**Table of band gap and lattice parameter a for crystals with the cubic perovskite structure**

This table gives 10 crystals with the cubic perovskite structure with their band gap and lattice parameter a, calculated in VASP with PW91.

| crystal | band gap (eV) | a (Å) |
|---|---|---|
| BaZrO3 | 3.1 | 4.23 |
| KCdCl3 | 1.8 | 5.25 |
| SrTiO3 | 1.8 | 3.94 |
| RbCdCl3 | 1.8 | 5.28 |
| CsCdCl3 | 1.7 | 5.32 |
| ScAlO3 | 1.4 | 3.64 |
| CsSnI3 | 0.5 | 6.30 |
| BaSnO3 | 0.4 | 4.19 |
| CsBiO3 | 0.0 | 4.42 |
| RbBiO3 | 0.0 | 4.34 |

- Here band gap says little about lattice parameter a.
- Crystals that contain oxygen (6 of them) average 4.13 Å in lattice parameter a. The others average 5.54 Å.
- KCdCl3 5.25 Å, RbCdCl3 5.28 Å, CsCdCl3 5.32 Å: going down the group, lattice parameter a increases each time.

Measured band gaps are usually larger than those from PW91.